### Computed elastic constant C44, volume per atom and Young's modulus of crystals of space group R-3

This memo covers 19 crystals of space group R-3. For each one the table gives elastic constant C44, volume per atom and Young's modulus, as calculated with PET-MAD-S 1.6 in UPET 0.3.1.

```
crystal    C44 (GPa)  volume per atom (Å³)  Young's modulus (GPa)
Li2SbPO6       155.2                   8.7                 319.18
MgSiO3         106.6                   8.8                 327.87
ZnSiO3          35.9                   8.9                 214.27
Li6MoO6         69.2                   9.7                 130.18
ZnGeO3          32.4                   9.9                 174.10
MgTiO3          83.5                  10.2                 232.61
TiCu2WO6        96.7                  10.4                 218.18
HfCu2WO6        92.4                  11.1                 194.72
HfZnF6          30.6                  14.4                  42.11
Al6Ru           95.9                  14.6                 199.58
Zr3CN          105.2                  14.9                 259.30
Li2MoGeS6       27.0                  17.6                  76.50
Si              62.3                  18.2                 152.31
GaInS3          19.5                  20.1                  74.61
CuAuSn2         28.4                  20.9                  65.66
TiZnCl6         21.3                  21.9                  52.92
Pt2Bi3Sb        40.9                  25.1                 101.10
LiBiCl6         10.6                  25.4                  25.19
TiZnI6          11.7                  33.8                  32.84
```

Sorting by volume per atom mostly sorts by Young's modulus in reverse: crystals with a larger volume per atom generally show a lower Young's modulus. Zr3CN goes against this: its volume per atom is larger than that of Li6MoO6 (14.9 Å³ against 9.7 Å³), yet its Young's modulus is higher (259.30 GPa against 130.18 GPa).